**Crystals that contain selenium: effective electron mass, minimum direct gap and effective hole mass**

For 7 crystals that contain selenium I ran PBEsol+U calculations in VASP. The table shows the resulting effective electron mass, minimum direct gap and effective hole mass. I took the crystal structures from an earlier relaxation with r2SCAN and did not relax them again. The average atomic mass is fixed by the formula, so it doesn't depend on the calculations.

| crystal | electron mass (mₑ) | minimum direct gap (eV) | mean atomic mass (u) | hole mass (mₑ) |
|---|---|---|---|---|
| Cd2SeS (R3m) | 0.07 | 0.586 | 84 | 0.200 |
| Zn2Cd4Se3S3 (P3m1) | 0.10 | 0.706 | 76 | 0.292 |
| Zn2BeSe2S (P3m1) | 0.16 | 2.052 | 55 | 0.332 |
| Zn2SeS (R3m) | 0.15 | 1.770 | 60 | 0.353 |
| Mg2Cd4Se3S3 (P3m1) | 0.13 | 1.003 | 69 | 0.385 |
| MgZnSeS (P3m1) | 0.18 | 2.079 | 50 | 0.451 |
| Mg2SeS (R3m) | 0.22 | 2.643 | 40 | 0.631 |

Sorting by mean atomic mass gives the opposite order to sorting by minimum direct gap, without a single exception.